## Cadmium vacancies and their outward shift of the neighbours and maximum shift of a host atom

For 9 cadmium vacancies, we calculated the outward shift of the neighbours and maximum shift of a host atom with Stillinger-Weber as implemented in LAMMPS.

| crystal | crystal structure | defect | mean outward shift of neighbours (Å) | max. shift of a host atom (Å) |
|---|---|---|---|---|
| Cd6Se5S | Cm | Cd vacancy (site 4 of 6), cell of 23 atoms | 0.0 | 0.04 |
| ZnCd6S7 | R3 | Cd vacancy (site 2 of 2), cell of 27 atoms | 0.0 | 0.05 |
| ZnCd2SeS2 | P3m1 | Cd vacancy (site 1 of 4), cell of 35 atoms | 0.0 | 0.06 |
| Zn2Cd4Se3S3 | P3m1 | Cd vacancy (site 4 of 4), cell of 35 atoms | 0.0 | 0.07 |
| Zn5Cd3Se4S4 | Cm | Cd vacancy (site 3 of 3), cell of 31 atoms | -0.1 | 0.35 |
| Zn2Cd2SeS3 | Pmm2 | Cd vacancy (next to 2 S and 2 Se), cell of 31 atoms | -0.2 | 0.37 |
| Cd2TeSe | C222 | Cd vacancy, −3.6% biaxial strain in the (110) plane, cell of 31 atoms | -0.2 | 0.48 |
| CdHgTeS | P3m1 | Cd vacancy, +0.8% biaxial strain in the (0001) plane, cell of 35 atoms | -0.3 | 0.49 |
| Cd3HgSe4 | P-43m | Cd vacancy, cell of 31 atoms | -0.5 | 0.54 |

On the whole, the outward shift of the neighbours and the maximum shift of a host atom move in opposite directions, with a larger outward shift of the neighbours mostly matching a smaller maximum shift of a host atom.